## Films that contain mercury: ionisation energy, electron affinity and minimum direct gap

The table below lists the calculated ionisation energy, electron affinity and minimum direct gap of 8 films that contain mercury, obtained with PBEsol in VASP 6.6.1.

| crystal | crystal structure | film | ionisation energy (eV) | electron affinity (eV) | minimum direct gap (eV) |
|---|---|---|---|---|---|
| Cd2HgTeS2(11-20) | P3m1 | 4.3 Å | 5.613 | 3.88 | 1.7 |
| Zn2CdHg3Te6(010) | Cm | 6.7 Å | 5.382 | 3.78 | 1.6 |
| CdHg4S5(100) | Imm2 | 6.2 Å | 5.583 | 4.57 | 1.0 |
| Cd2Hg3Te4Se(100) | Imm2 | 9.1 Å | 5.112 | 4.25 | 0.9 |
| MgHg4S5(100) | I-4m2 | 6.2 Å | 5.440 | 4.60 | 0.8 |
| Cd2Hg3Te3Se2(100) | Imm2 | 6.8 Å | 5.023 | 4.21 | 0.8 |
| Hg5Se4S(11-20) | R3m | 6.5 Å | 5.325 | 4.62 | 0.7 |
| HgS(110) | – | 12 Å, S at the surface | 5.516 | 5.09 | 0.4 |

The minimum direct gap ranges from 0.4 eV for HgS(110) up to 1.7 eV for Cd2HgTeS2(11-20). Electron affinity and minimum direct gap tend to move in opposite directions here, a larger electron affinity mostly coming with a smaller minimum direct gap. CdHg4S5(100) runs against this trend. Its electron affinity is larger than that of Cd2Hg3Te3Se2(100) (4.57 eV against 4.21 eV), yet its minimum direct gap is larger (1.0 eV against 0.8 eV). Splitting the table helps. For the 5 crystals that contain cadmium, the mean minimum direct gap is 1.2 eV, and for the remaining ones it is 0.6 eV.